# Net spin moment per atom, degree of spin polarisation near the Fermi level and mean nearest-neighbour distance for a set of crystals of two elements

Below you will find 9 crystals of two elements, together with their net spin moment per atom, degree of spin polarisation near the Fermi level and mean nearest-neighbour distance. These numbers were calculated using SIESTA and WC. Bear in mind that the mean atomic mass needs no calculation of this kind, since it comes straight from the formula.

```
crystal             net moment per atom (μB)  degree of spin polarisation (%)  mean atomic mass (u)  mean nearest-neighbour distance (Å)
TiAg (CsCl type)                       0.520                              3.0                  77.9                               2.8045
NiRh (R-3m)                            0.557                             24.6                  80.8                               2.5681
CoW (CsCl type)                        0.848                             38.3                 121.4                               2.5812
Mn3Ge (Cu3Au type)                     1.294                             54.7                  59.4                               2.5537
FeCo3 (Pmmm)                           1.813                             61.2                  58.2                               2.4489
FeGe (P2_13)                           0.542                             71.5                  64.2                               2.3546
Ni3Pt (Pmmm)                           0.579                             72.2                  92.8                               2.4705
VO2 (P4_2/mnm)                         0.332                             94.9                  27.6                               1.9007
CrO2 (P4_2/mnm)                        0.667                            100.0                  28.0                               1.8841
```

Of the crystals in the table, CrO2 has the highest degree of spin polarisation near the Fermi level, at 100.0 %, and TiAg has the lowest, at 3.0 %. The degree of spin polarisation near the Fermi level and the mean nearest-neighbour distance tend to move in opposite directions in this table, although not without exception. Not every pair follows this. The mean nearest-neighbour distance of CoW (2.5812 Å) is larger than that of NiRh (2.5681 Å), even though CoW has a higher degree of spin polarisation near the Fermi level, 38.3 % against 24.6 %.